**Calculated band gap, Poisson's ratio and shear modulus, crystals of space group R-3**

The table lists band gap, Poisson's ratio and shear modulus for 8 crystals of space group R-3. I calculated all values with r2SCAN in the unnamed code.

\begin{tabular}{lrrr}
\hline
crystal & band gap (eV) & Poisson's ratio & shear modulus (GPa) \\
\hline
Lu6AlGaO12 & 4.6 & 0.31 & 76.9 \\
GaInO3 & 2.4 & 0.32 & 80.9 \\
GaIn3O6 & 2.1 & 0.29 & 70.5 \\
TiMnF6 & 1.8 & -0.01 & 22.2 \\
CoPtF6 & 1.4 & 0.23 & 28.1 \\
CoPtCl6 & 1.3 & 0.25 & 25.4 \\
CoPtBr6 & 1.0 & 0.26 & 20.5 \\
Pd3PtSe8 & 0.0 & 0.43 & 14.6 \\
\hline
\end{tabular}

Where the band gap is larger, the shear modulus is mostly higher as well. Lu6AlGaO12 and GaInO3 go against this. Lu6AlGaO12 has the larger band gap (4.6 eV against 2.4 eV), yet its shear modulus is lower: 76.9 GPa against 80.9 GPa. Mean shear modulus: 76.1 GPa for the 3 crystals that contain oxygen, 22.2 GPa for the rest. The shear modulus decreases steadily along CoPtF6 28.1 GPa, CoPtCl6 25.4 GPa, CoPtBr6 20.5 GPa, where only one element changes, down its group. The shear modulus ranges from 14.6 GPa for Pd3PtSe8 to 80.9 GPa for GaInO3.